Here we look at 18 crystals that contain iron. Their maximum atomic spin moments were calculated with WC, using FLEUR MaX-R8.1, and are given in the table. Before these calculations, the crystal structures had been relaxed with PBEsol. The mean atomic mass column is simply worked out from each formula.

```
crystal              max. spin moment of an atom (μB)  mean atomic mass (u)
Be2Fe (P6_3/mmc)                                0.000                 24.62
CrFeB2 (Pmc2_1)                                 1.397                 32.37
MnCr4FeB4 (P4/m)                                1.443                 36.20
ScFe2 (cubic Laves)                             1.547                 52.22
FeNi (CsCl type)                                2.694                 57.27
FeNi (R-3m)                                     2.420                 57.27
FeCoNi2 (P4/mmm)                                2.708                 58.04
FeCo2Ni3 (C2/m)                                 2.647                 58.30
Fe2CoNi4Pd (P4/mmm)                             2.855                 63.98
NbFeCo3Cu3 (P-4m2)                              2.830                 64.52
FeAs (NiAs type)                                0.882                 65.38
Fe3Sn (P6_3/mmc)                                2.223                 71.56
MnFe2Ni5Pd4 (Pmm2)                              3.658                 73.81
FeRh (CsCl type)                                3.158                 79.38
FeRu2Sn (Heusler)                               3.081                 94.17
Fe2Pt (R32)                                     2.736                102.26
FeNiPt2 (P4/mmm)                                3.136                126.17
FeAu7 (Fm-3m)                                   3.082                179.33
```

MnFe2Ni5Pd4 comes out with the largest maximum atomic spin moment in the table, 3.658 μB, while Be2Fe has the smallest, 0.000 μB. In general, the mean atomic mass and the maximum atomic spin moment go up together, although not in every case. This does not hold for FeAs and FeNi (CsCl type), though: the mean atomic mass of FeAs is higher (65.38 u compared with 57.27 u), yet its maximum atomic spin moment is smaller than that of FeNi (CsCl type) (0.882 μB compared with 2.694 μB).